Calculated with r2SCAN in GPAW, the effective electron mass and formation energy of 8 crystals of space group Cmcm that contain oxygen are collected in the table below. The column of mean atomic mass needs no calculation, since it follows from the formula.

| crystal | electron mass (mₑ) | mean atomic mass (u) | formation energy (eV/atom) |
|---|---|---|---|
| CsAuO | 0.920 | 115.3 | -0.88 |
| Sn2Pb3O7 | 0.652 | 80.9 | -1.48 |
| Ca4BiSbO | 0.245 | 72.4 | -1.78 |
| Ca4BiAsO | 0.277 | 65.7 | -1.81 |
| TaSbO5 | 0.437 | 54.7 | -2.06 |
| TaNbO5 | 0.432 | 50.6 | -2.83 |
| BaSrZr2O6 | 0.595 | 50.3 | -3.59 |
| VCrO4 | 2.191 | 27.8 | -2.47 |

The effective electron mass ranges from 0.245 mₑ for Ca4BiSbO to 2.191 mₑ for VCrO4. The mean atomic mass gives no clear indication of the effective electron mass here.